This data set lists the density and elastic constant C13 of 10 crystals that contain manganese, all calculated with SevenNet-l3i5 in SevenNet.

```
crystal     structure  density (g/cm³)  C13 (GPa)
MnCdS2          P-3m1            4.946         48
Sr2MnSnO6       P-3m1            5.024         23
MnCdO2           R-3m            6.615         89
MnCoP           P-62m            7.113         91
Mn6GeSn        P4/mmm            7.987         79
Mn2Cu2BiAs       P4mm            8.600         28
MnFe2Ni9       P4/mmm            8.656        141
MnFeNi2         P-6m2            8.802         95
MnNi2          I4/mmm            8.973        174
MnCoNi3Pt3      P-4m2           13.940        180
```

- Of all entries, MnCoNi3Pt3 has the highest density, at 13.940 g/cm³, while MnCdS2 has the lowest density, at 4.946 g/cm³.
- In general, the density follows the elastic constant C13: where the elastic constant C13 is higher, the density is usually higher too.
- Set against Mn2Cu2BiAs, MnCdO2 breaks the pattern: with 89 GPa its elastic constant C13 is higher than the 28 GPa of Mn2Cu2BiAs, but with 6.615 g/cm³ its density is lower than the 8.600 g/cm³ of Mn2Cu2BiAs.
- Averaged over the 4 crystals that contain nickel, the density is 10.093 g/cm³. For the remaining crystals the mean is 6.714 g/cm³.

Calculations of this kind do not show whether all of these crystals can actually be made, and some of them exist only on paper.